## Calculated density of states near the Fermi level and maximum atomic spin moment of point defects in crystals that contain silicon

The table below lists the density of states near the Fermi level and maximum atomic spin moment of 9 point defects in crystals that contain silicon, all calculated with PBE in SIESTA 5.4.2. The atomic positions and cell shapes come from an earlier relaxation with PBEsol.

| crystal | crystal structure | defect | DOS within 0.4 eV of the Fermi level (states/eV per atom) | max. spin moment of an atom (μB) |
|---|---|---|---|---|
| ZnRu2Si | P4/mmm | 25% Fe | 0.744 | 1.550 |
| Co2NiRuSi8 | I4/mmm | Co-on-Si antisite, cell of 24 atoms | 0.425 | 0.604 |
| CrSi | P2_13 | H interstitial, cell of 33 atoms | 0.934 | 0.398 |
| MnSi | P2_13 | 12.5% Zn | 0.719 | 1.613 |
| ZrTiCoSi2 | I-4m2 | 20% Ta | 0.815 | 0.828 |
| CoPt3Si2Ge2 | Pm | Co-on-Si antisite (6-fold site), cell of 32 atoms | 0.394 | 2.010 |
| WSiC2 | P3m1 | 25% Fe | 0.337 | 1.862 |
| HfCoNiSi2 | I-4m2 | Pd-doped, cell of 25 atoms | 0.594 | 0.425 |
| CoNi3Si4 | Pm | Co-on-Si antisite (site 1 of 4), cell of 32 atoms | 0.416 | 1.697 |

Of the crystals in the table, the Co-on-Si antisite in CoPt3Si2Ge2 has the largest maximum atomic spin moment, 2.010 μB, and the H interstitial in CrSi the smallest, 0.398 μB. Crystals with a larger maximum atomic spin moment mostly have a lower density of states near the Fermi level. Check ZnRu2Si with 25% Fe and the Co-on-Si antisite in Co2NiRuSi8 for yourself. ZnRu2Si with 25% Fe has the larger maximum atomic spin moment (1.550 μB, against 0.604 μB for the Co-on-Si antisite in Co2NiRuSi8), yet its density of states near the Fermi level (0.744 states/eV per atom) is higher than that of the Co-on-Si antisite in Co2NiRuSi8 (0.425 states/eV per atom).